Table of net spin moment per atom and mean nearest-neighbour distance for films that contain manganese

VASP was used to calculate the net spin moment per atom and mean nearest-neighbour distance of 12 films that contain manganese with PBEsol, and the results were entered in the table.

| crystal | crystal structure | film | net moment per atom (μB) | mean nearest-neighbour distance (Å) |
|---|---|---|---|---|
| MnBi(10-10) | NiAs type | 3.7 Å | 1.78 | 2.753 |
| MnCdTe2(11-20) | P3m1 | 6.8 Å | 1.25 | 2.686 |
| MnZnTe2(11-20) | R3m | 6.5 Å | 1.25 | 2.610 |
| MnW(010) | Cmmm | 10.7 Å | 0.64 | 2.543 |
| MnGaNi2(100) | I4/mmm | 7.5 Å | 1.04 | 2.442 |
| MnCo2Sb(110) | Heusler | 4.2 Å | 1.22 | 2.432 |
| MnFeNi2(110) | Pmmm | 8.0 Å | 1.75 | 2.414 |
| MnNiSb(110) | half-Heusler | 4.1 Å | 1.34 | 2.402 |
| MnFe2Co3(010) | – | 12 Å, Mn at the surface | 2.24 | 2.385 |
| MnCo(110) | CsCl type | 4.0 Å | 1.88 | 2.343 |
| Li2MnO2(0001) | P-3m1 | 5.2 Å | 1.00 | 1.993 |
| Mn2NiO3(10-10) | P-3m1 | 5.3 Å | 1.61 | 1.932 |

No crystal in the table exceeded MnBi(10-10) in mean nearest-neighbour distance, which came to 2.753 Å, and none fell below Mn2NiO3(10-10), at 1.932 Å. Between the net spin moment per atom and the mean nearest-neighbour distance, the table revealed no consistent tendency.